# Crystals that contain nitrogen and their calculated density and mean nearest-neighbour distance

The table lists the density and mean nearest-neighbour distance of 13 crystals that contain nitrogen, all calculated with WC in SIESTA. Keep in mind that these calculations say nothing about whether each crystal can be made. Some are known only on paper.

```
crystal            density (g/cm³)  mean nearest-neighbour distance (Å)
AlSn2N (P6_3/mmc)            6.172                               2.6013
YN (rock salt)               5.938                               2.4323
NbMoCN (R3m)                 8.328                               2.1383
Ti6CN5 (P-3m1)               5.386                               2.1114
ScInN2 (R3m)                 5.192                               2.1085
ZrHfTi4N6 (Cm)               7.349                               2.1068
ZrTi3N4 (C2/m)               5.993                               2.1039
Ga2PN (P3m1)                 4.846                               2.0961
MgZn2N2 (P-3m1)              5.578                               2.0896
CaGeN2 (I-42d)               4.452                               2.0200
Ta3N5 (Cmcm)                 9.989                               1.9952
Al2Ga3InN6 (Cm)              5.395                               1.9332
Zn3MoN4 (Pmc2_1)             5.842                               1.8871
```

The density spans from CaGeN2, at 4.452 g/cm³, to Ta3N5, at 9.989 g/cm³. In this table, mean nearest-neighbour distance and density show no clear relation. The mean nearest-neighbour distance barely separates NbMoCN (2.1383 Å) from Ti6CN5 (2.1114 Å). The density does: 8.328 g/cm³ against 5.386 g/cm³.